Crystals that contain tin: calculated bulk modulus and volume per atom

Listed below are 16 crystals that contain tin together with their bulk modulus and volume per atom, as calculated with PBE in VASP.

| crystal | structure | bulk modulus (GPa) | volume per atom (Å³) |
|---|---|---|---|
| ScNbSn2O6 | Amm2 | 81 | 14.419 |
| CaSn3Se4 | Pm-3m | 49 | 27.492 |
| ZnAg2SnO4 | C2/m | 109 | 14.083 |
| SiSn | R-3m | 55 | 27.794 |
| Si5Ge2Sn | Pm | 72 | 22.851 |
| MgZnSnO4 | Imma | 145 | 11.838 |
| Sn5C3 | P-43m | 79 | 20.862 |
| HfSiGeSnO8 | Pmmm | 202 | 10.944 |
| NiCuAgSn | F-43m | 116 | 15.448 |
| Si10GeSn | Cm | 80 | 21.792 |
| HfSi2SnO8 | Pmmm | 214 | 10.546 |
| Ba4ZrHf2SnO12 | I4/mmm | 151 | 14.869 |
| ZrSi2SnO8 | Immm | 226 | 10.395 |
| SiSn | Pmma | 54 | 27.674 |
| SnPb3Se4 | P4/mmm | 46 | 29.484 |
| CdPt2Sn | P-6m2 | 114 | 20.842 |

As a rule, crystals with a larger volume per atom tend to have a lower bulk modulus, though the tendency is not strict. One exception is SiSn (R-3m): its volume per atom of 27.794 Å³ is larger than that of CaSn3Se4 (27.492 Å³), but its bulk modulus, 55 GPa, is higher than the 49 GPa of CaSn3Se4.